### Table of formation energy and volume per atom for crystals of three elements

The values in this table are formation energy and volume per atom for 13 crystals of three elements, calculated in SevenNet at the SevenNet-l3i5 level.

| crystal | formation energy (eV/atom) | volume per atom (Å³) |
|---|---|---|
| CoNi4Ru3 (P2/m) | 0.129 | 12.0 |
| FeNi2Pt (P-6m2) | 0.031 | 12.6 |
| NbVW2 (P2/m) | -0.039 | 15.9 |
| TiSi4C5 (R3m) | -0.203 | 11.0 |
| WMoN2 (Pmm2) | -0.225 | 10.4 |
| Zn2Cd3Te5 (R3m) | -0.462 | 33.6 |
| CoPtSi (P6_3/mmc) | -0.467 | 12.6 |
| PbSb2O6 (R3) | -1.177 | 15.2 |
| NbBiO5 (Cc) | -1.586 | 13.5 |
| HfGe3O8 (P-42m) | -1.909 | 10.4 |
| HfPbO3 (I4/mcm) | -2.566 | 14.2 |
| HfTiO4 (P-42_1m) | -3.260 | 11.7 |
| HfTiO4 (I4_1/a) | -3.265 | 10.8 |

Comparing the formation energy with the volume per atom across the table, no obvious trend shows up.